We look at 9 crystals of space group Pnma. Their density, volume per atom and formation energy were calculated with SevenNet-l3i5+D3(BJ). The code was SevenNet 0.13.0. Mean atomic mass comes from the formula alone. No calculation is needed.

| crystal | mean atomic mass (u) | density (g/cm³) | volume per atom (Å³) | formation energy (eV/atom) |
|---|---|---|---|---|
| Sb2S3 | 68 | 4.825 | 23.38 | -0.3921 |
| LiTaO3 | 47 | 7.753 | 10.10 | -2.6568 |
| Sb2Se3 | 96 | 6.041 | 26.41 | -0.2758 |
| Rb2S | 68 | 3.242 | 34.66 | -1.1350 |
| ScBiO3 | 60 | 7.687 | 13.04 | -2.4626 |
| Sb2Te3 | 125 | 6.579 | 31.62 | -0.0940 |
| In2O3 | 56 | 7.549 | 12.21 | -1.4649 |
| BaH2 | 46 | 4.267 | 18.07 | -0.5634 |
| CaHfO3 | 53 | 6.983 | 12.68 | -3.4995 |

The volume per atom ranges from 10.10 Å³ for LiTaO3 to 34.66 Å³ for Rb2S. Volume per atom and density tend to move in opposite directions. Where the volume per atom is larger, the density is usually lower. The tendency does not hold for Sb2Te3 and BaH2. The volume per atom is 31.62 Å³ for Sb2Te3 and 18.07 Å³ for BaH2. The density is 6.579 g/cm³ for Sb2Te3 and 4.267 g/cm³ for BaH2, so higher for Sb2Te3. Sb2Te3 is denser than BaH2, although its volume per atom is larger. The reason is atomic mass. The atoms of Sb2Te3 weigh 125 u on average, against 46 u for BaH2. Density is mean atomic mass over volume per atom, so this explains the difference fully. Now a series with one element going down a group: Sb2S3 23.38 Å³, Sb2Se3 26.41 Å³, Sb2Te3 31.62 Å³. The volume per atom rises at each step.